Surface energy and mean nearest-neighbour distance of films that contain aluminium

The table below lists the surface energy and mean nearest-neighbour distance of 17 films that contain aluminium. All values were calculated with PBEsol in the unnamed plane-wave code.

| crystal | crystal structure | film | surface energy (J/m²) | mean nearest-neighbour distance (Å) |
|---|---|---|---|---|
| Al2Ga2GeO8(001) | C2/m | 15.2 Å | 1.540 | 1.825 |
| YAl2N3(100) | P2_1/m | 11.1 Å | 2.925 | 1.952 |
| Sr2AlO4(001) | I4/mmm | 6.2 Å | 0.631 | 2.094 |
| GaAlP2(11-20) | R3m | 5.8 Å | 1.002 | 2.338 |
| AlGaSbP(11-20) | R3m | 8.3 Å | 0.554 | 2.426 |
| AlAuAsBr(010) | Cc | 13.7 Å | 0.315 | 2.430 |
| Al2InAs2P(100) | I-4m2 | 6.1 Å | 0.806 | 2.444 |
| Al2GaIn2As5(11-20) | R3m | 4.1 Å | 0.528 | 2.458 |
| Al5Cu3Ru2(110) | C2/m | 11.9 Å | 1.933 | 2.481 |
| AlIn4As2P3(11-20) | R3m | 6.2 Å | 0.670 | 2.495 |
| Al2Ru(100) | Fddd | 10.6 Å | 2.599 | 2.495 |
| AlIn2SbP2(100) | Imm2 | 6.3 Å | 0.660 | 2.506 |
| Al3Ru2(001) | I4/mmm | 14.3 Å | 1.427 | 2.517 |
| Al3Ni2Au3(110) | P4mm | 9.2 Å | 1.052 | 2.529 |
| Al2Cu(010) | Cmcm | 11.7 Å | 1.300 | 2.625 |
| Al3Ga2Sb5(100) | C2 | 14.6 Å | 0.828 | 2.666 |
| Sc3AlCu2(101) | P4/mmm | 9.2 Å | 1.778 | 2.728 |

The mean nearest-neighbour distance ranges from 1.825 Å for Al2Ga2GeO8(001) to 2.728 Å for Sc3AlCu2(101). In this table, the surface energy and the mean nearest-neighbour distance show no clear relation.